Table 1 gives calculated values of maximum shift of a host atom and defect formation energy for 21 point defects in crystals that contain carbon. The calculations used MACE-MPA-0 and were run in MACE 0.3.16.

| crystal | crystal structure | defect | max. shift of a host atom (Å) | defect formation energy (eV) |
|---|---|---|---|---|
| Ti2C | Fd-3m | Ti interstitial, cell of 25 atoms | 1.602 | 5.87 |
| Ti4HgPbC2 | P-6m2 | Ti interstitial, cell of 33 atoms | 0.664 | 3.66 |
| ZrSiC2 | P3m1 | Zr vacancy (site 2 of 3), cell of 35 atoms | 0.629 | 5.45 |
| K2PtC2 | P-3m1 | O interstitial, cell of 31 atoms | 0.523 | -1.28 |
| Si6Ge3Sn2C | P1 | C-on-Ge antisite (next to 1 C), cell of 36 atoms | 0.481 | 2.05 |
| In2CS | R3m | In vacancy (4-fold site), cell of 27 atoms | 0.438 | 1.59 |
| Si5GeC6 | P3m1 | C-on-Ge antisite, cell of 48 atoms | 0.264 | 2.27 |
| TaSiC2 | P3m1 | Si-on-Ta antisite (site 1 of 3), cell of 36 atoms | 0.232 | 0.33 |
| Si7SnC8 | F-43m | H interstitial, cell of 33 atoms | 0.207 | 1.75 |
| Hf2InC | P6_3/mmc | C interstitial, cell of 33 atoms | 0.178 | 1.75 |
| Ti2Mo2CN | I-4m2 | Mo vacancy, cell of 29 atoms | 0.171 | 2.40 |
| C | I4_1/amd | C vacancy, −1% biaxial strain in the (001) plane, cell of 31 atoms | 0.155 | 4.53 |
| TaNbCN | P3m1 | O interstitial, cell of 37 atoms | 0.151 | 0.38 |
| Hf3CN2 | I4/mmm | Hf vacancy (next to 1 C and 5 N), cell of 29 atoms | 0.127 | 3.20 |
| ZrHfCN | R3m | H interstitial, cell of 29 atoms | 0.078 | 1.03 |
| TiCrC2 | R-3m | Cr vacancy, cell of 27 atoms | 0.068 | 4.56 |
| CrW3C2N2 | Fmm2 | Cr-on-W antisite (next to 4 C and 2 N), −2.4% biaxial strain in the (001) plane, cell of 24 atoms | 0.064 | -0.53 |
| TiTa2NbC4 | R3m | Nb vacancy, cell of 31 atoms | 0.057 | 5.24 |
| Hf3W3C5 | Cm | W-on-Hf antisite (site 2 of 2), cell of 33 atoms | 0.046 | 2.23 |
| Ta2Nb3CN4 | Cm | H interstitial, cell of 31 atoms | 0.043 | 0.49 |
| HfTaC2 | R-3m | Ta-on-Hf antisite, cell of 28 atoms | 0.031 | 0.90 |

At 5.87 eV, the defect formation energy of the Ti interstitial in Ti2C is the highest in the set. At -1.28 eV, that of the O interstitial in K2PtC2 is the lowest. Knowing the maximum shift of a host atom of a crystal in this table says little about its defect formation energy. The 5 crystals that contain titanium have a mean defect formation energy of 4.35 eV. The remaining crystals average 1.63 eV.

The defects are neutral. Their energies refer to atoms exchanged with the pure elements.